Listed are 9 crystals that contain gallium together with their effective hole mass and band gap. The values were calculated in VASP with r2SCAN+rVV10. All structures used here were previously relaxed with PBE. The mean atomic mass in the table is not a result of the calculations but follows directly from the chemical formula.

| crystal | structure | mean atomic mass (u) | hole mass (mₑ) | band gap (eV) |
|---|---|---|---|---|
| AlGa4N5 | R3m | 37.6 | 0.4 | 2.25 |
| Y2GaN3 | P3m1 | 48.3 | 2.3 | 0.82 |
| Al3GaSb2As2 | Fmm2 | 68.0 | 0.2 | 0.81 |
| Ga2InN3 | Imm2 | 49.4 | 0.2 | 0.88 |
| Na2AlGaSi4O12 | C2 | 22.4 | 4.8 | 5.32 |
| Al3GaB2As6 | Cm | 51.8 | 0.2 | 0.58 |
| YGa2N3 | P-3m1 | 45.1 | 0.7 | 1.59 |
| LuAl2GaS6 | R3 | 49.1 | 1.0 | 2.23 |
| Al4Ga3As7 | R3m | 60.1 | 0.2 | 1.21 |

Taken as a whole, the data suggest that a higher mean atomic mass is usually accompanied by a smaller effective hole mass. The tendency does not hold for Y2GaN3 and AlGa4N5. With a mean atomic mass of 48.3 u, Y2GaN3 exceeds AlGa4N5 (37.6 u) in this respect, but its effective hole mass of 2.3 mₑ is larger than that of AlGa4N5, which is 0.4 mₑ. Averaged over the 3 crystals that contain arsenic, the effective hole mass is 0.2 mₑ. For the others it is 1.6 mₑ.